**Calculated minimum optical phonon frequency, volume per atom and formation energy for crystals that contain antimony**

Below are minimum optical phonon frequency, volume per atom and formation energy for 9 crystals that contain antimony. Every value is a calculated result. The calculations used PBE+D3(BJ) and were run in SIESTA 5.4.2.

| crystal | structure | min. optical phonon at Γ (cm⁻¹) | volume per atom (Å³) | formation energy (eV/atom) |
|---|---|---|---|---|
| AlGa2In2Sb5 | Imm2 | 36.72 | 31.7 | −0.0756 |
| In4SbAsP2 | P-42m | 45.61 | 29.1 | −0.1247 |
| Ga2InSbAs2 | P3m1 | 31.21 | 27.4 | −0.1468 |
| Ga2SbAs | P3m1 | 43.21 | 26.4 | −0.1718 |
| Sb2Te2Se | R-3m | 54.30 | 30.0 | −0.2076 |
| Bi2Sb2Te5S | C2/m | 38.20 | 31.9 | −0.2216 |
| BiSbSe3 | R3m | 52.50 | 27.8 | −0.3625 |
| Mg2SbCl | R3m | 88.22 | 24.9 | −0.7229 |
| Sr2InSbO6 | P4/mmm | −28.14 | 14.2 | −2.0907 |

The highest minimum optical phonon frequency in the table is that of Mg2SbCl, 88.22 cm⁻¹. The lowest is that of Sr2InSbO6, −28.14 cm⁻¹. In this table, the minimum optical phonon frequency and the formation energy show no clear relation. The 4 crystals that contain indium have a mean minimum optical phonon frequency of 21.35 cm⁻¹. The other crystals have a mean minimum optical phonon frequency of 55.29 cm⁻¹.

An imaginary phonon frequency is reported here with a negative sign. Such a frequency marks the structure as unstable in this form.